For 18 point defects in crystals that contain silicon, the defect formation energy, maximum shift of a host atom and outward shift of the neighbours given below were obtained from PET-OMat-S calculations performed in UPET.

```
crystal      crystal structure                                                                 defect  defect formation energy (eV)  max. shift of a host atom (Å)  mean outward shift of neighbours (Å)
Si4GeC3                   Amm2                      Ge-on-Si antisite (next to 2 C), cell of 32 atoms                         0.972                            0.1                                   0.1
WSiGe                     Fmm2       Si-on-Ge antisite (next to 1 Ge, 4 Si and 5 W), cell of 27 atoms                        −0.637                            0.0                                   0.0
ZrSi5C6                     R3                       Si-on-C antisite (site 2 of 4), cell of 24 atoms                         2.820                            0.3                                   0.3
SiC                       P3m1                              C vacancy (site 1 of 5), cell of 39 atoms                         3.048                            0.1                                   0.1
NiPdSiGe                P2_1/m                                    Ge-on-Pd antisite, cell of 32 atoms                         2.156                            0.4                                   0.0
Pt2SiGe                   Pmma                                    Si-on-Ge antisite, cell of 32 atoms                        −0.533                            0.1                                  −0.1
Hf2SiSnO8                I-4m2                                           Si vacancy, cell of 47 atoms                        13.406                            0.4                                   0.3
Ni2Pt2Si3Ge                 Pm             Si vacancy (next to 4 Ni, 2 Pt and 2 Si), cell of 31 atoms                         1.415                            0.2                                   0.0
CoNiSi4                   R-3m      Co-on-Si antisite (next to 3 Co, 1 Ni and 6 Si), cell of 36 atoms                         0.913                            0.1                                   0.0
SiGe                  wurtzite                                           Si vacancy, cell of 35 atoms                         2.636                            0.2                                  −0.2
SiGe5N8                   R-3m                             N vacancy (next to 4 Ge), cell of 27 atoms                         1.932                            0.2                                   0.0
Si8Ge3C5                   P-4                              C vacancy (site 4 of 4), cell of 31 atoms                         2.225                            0.1                                   0.1
Si3Ge2SnN8                  Pm                              N vacancy (site 1 of 8), cell of 27 atoms                         3.098                            0.5                                   0.0
Si3Ge                   Pmn2_1  Ge vacancy, +1.5% biaxial strain in the (001) plane, cell of 31 atoms                         3.691                            0.4                                  −0.3
GeSiC2                     R3m                                     C-on-Si antisite, cell of 28 atoms                         3.727                            0.2                                  −0.2
Si4SnC5                  I-4m2                       Si-on-C antisite (site 1 of 3), cell of 50 atoms                         3.090                            0.3                                   0.3
HfTiSi3Ge                   C2                                    Hf-on-Ge antisite, cell of 36 atoms                         0.843                            0.2                                   0.1
Si5Ge4Sn3                 P3m1                             Si vacancy (site 4 of 5), cell of 35 atoms                         2.922                            0.3                                   0.0
```

The defect formation energy ranges from −0.637 eV for the Si-on-Ge antisite in WSiGe to 13.406 eV for the Si vacancy in Hf2SiSnO8. The data show a tendency for the maximum shift of a host atom to be larger in crystals whose defect formation energy is higher.

The C-on-Si antisite in GeSiC2 and the Ge-on-Pd antisite in NiPdSiGe depart from this tendency. The C-on-Si antisite in GeSiC2 has the higher defect formation energy (3.727 eV against 2.156 eV), yet its maximum shift of a host atom (0.2 Å) is smaller than that of the Ge-on-Pd antisite in NiPdSiGe (0.4 Å). Averaged over the 4 crystals that contain tin, the defect formation energy is 5.629 eV. For the remaining crystals, the mean is 1.801 eV. The C vacancy in SiC (3.048 eV) and the N vacancy in Si3Ge2SnN8 (3.098 eV) are nearly matched in defect formation energy. Their maximum shift of a host atom, by contrast, is 0.1 Å and 0.5 Å, respectively.

The defects considered carry no charge, and the energies refer to exchange of atoms with the pure elements.